Listed below are 8 crystals that contain gallium together with their formation energy and effective electron mass. Each value is the result of a PBEsol calculation performed in Quantum ESPRESSO. Calculations of this kind do not establish whether all of these crystals can be synthesised, and some of them exist only on paper.

\begin{tabular}{lrrr}
\hline
crystal & structure & formation energy (eV/atom) & electron mass (mₑ) \\
\hline
GaIn3Cd2O8 & R-3m & -1.563 & 0.163 \\
YAlGa2P4 & Pm & -0.496 & 0.118 \\
GaInS3 & R32 & -0.565 & 0.069 \\
GaIn4AsP4 & Cm & -0.229 & 0.040 \\
Al2GaInN4 & P-42m & -0.860 & 0.208 \\
Cs2LiGaCl6 & R-3m & -1.730 & 0.768 \\
LaGa2FeO6 & I-42m & -1.985 & 1.718 \\
GaAgO2 & P6\_3/mmc & -1.301 & 0.329 \\
\hline
\end{tabular}

The highest formation energy in the table belongs to GaIn4AsP4 (−0.229 eV/atom), the lowest to LaGa2FeO6 (−1.985 eV/atom). In general, the formation energy is lower where the effective electron mass is larger, with some exceptions. Not every pair follows the trend, however. YAlGa2P4 has a larger effective electron mass than GaInS3, with 0.118 mₑ compared with 0.069 mₑ, but its formation energy of −0.496 eV/atom is higher than the −0.565 eV/atom of GaInS3.